The following table gives the effective electron mass, band gap and mean nearest-neighbour distance for 9 crystals of space group P-4m2 that contain chlorine. Every entry is the result of a PBE calculation performed with VASP 6.6.1.

\begin{tabular}{lrrr}
\hline
crystal & electron mass (mₑ) & band gap (eV) & mean nearest-neighbour distance (Å) \\
\hline
Cs2Ba2Br3Cl3 & 0.4 & 4.1 & 3.27 \\
Cs2Sr2I3Cl3 & 0.4 & 3.9 & 3.24 \\
Cs2Pb2I3Cl3 & 0.5 & 1.9 & 3.22 \\
Cs2Sn2I3Cl3 & 0.2 & 0.8 & 3.18 \\
Cs2Cd2I3Cl3 & 0.1 & 0.3 & 3.04 \\
Cs2Ge2I3Cl3 & 0.2 & 0.8 & 3.03 \\
Tl2Cd2I3Cl3 & 0.4 & 0.8 & 2.94 \\
K2Cd2I3Cl3 & 0.3 & 1.1 & 2.94 \\
Cs2Li2BrCl3 & 0.4 & 4.6 & 2.72 \\
\hline
\end{tabular}

The largest band gap in the table belongs to Cs2Li2BrCl3 and the smallest to Cs2Cd2I3Cl3. On the whole, crystals with a larger band gap also have a larger effective electron mass, although the rule is not without exceptions.

Consider Cs2Li2BrCl3 and Cs2Pb2I3Cl3. The band gap is 4.6 eV for Cs2Li2BrCl3 and 1.9 eV for Cs2Pb2I3Cl3, so Cs2Li2BrCl3 has the larger band gap. Its effective electron mass, however, is smaller: 0.4 mₑ, as against 0.5 mₑ. Likewise, K2Cd2I3Cl3 has a larger band gap than Tl2Cd2I3Cl3, at 1.1 eV against 0.8 eV, while its effective electron mass of 0.3 mₑ is nonetheless smaller than the value of 0.4 mₑ for Tl2Cd2I3Cl3. If I take only the 3 crystals that contain cadmium, the mean band gap comes to 0.7 eV. The remaining crystals give a mean of 2.7 eV.